### Computed density, formation energy and volume per atom for crystals of four elements

For 7 crystals of four elements, we calculated the density, formation energy and volume per atom with PBEsol, using VASP. The results are collected in the table below. The mean atomic mass listed alongside is simply derived from each formula.

| crystal | structure | density (g/cm³) | formation energy (eV/atom) | volume per atom (Å³) | mean atomic mass (u) |
|---|---|---|---|---|---|
| Na4Mg3ZnAs4 | I-42m | 3.3 | −0.57 | 22.0 | 44.2 |
| TaNb2PO10 | P4mm | 4.0 | −2.44 | 16.6 | 39.8 |
| AlIn3Sb2P2 | Pmm2 | 5.0 | −0.13 | 28.3 | 84.6 |
| CdCu2GeTe4 | Ama2 | 6.1 | −0.11 | 28.1 | 102.8 |
| ZnIn2GeO6 | I4/m | 7.0 | −1.42 | 11.0 | 46.4 |
| La2FeCoO6 | P-1 | 7.3 | −2.47 | 11.2 | 48.9 |
| W2Mo2BP | P2_1 | 12.0 | −0.15 | 13.8 | 100.2 |

Crystals with a higher formation energy mostly show a larger volume per atom too, although not every pair need follow this. CdCu2GeTe4 and AlIn3Sb2P2 run against this pattern. CdCu2GeTe4 has the higher formation energy (−0.11 eV/atom vs. −0.13 eV/atom), and still its volume per atom, 28.1 Å³, is smaller than the 28.3 Å³ found for AlIn3Sb2P2. At the top end of the volume per atom values sits AlIn3Sb2P2 with 28.3 Å³. At the bottom end is ZnIn2GeO6 with 11.0 Å³. The mean volume per atom is 12.9 Å³ among the 3 entries that contain oxygen and 23.1 Å³ among those that do not.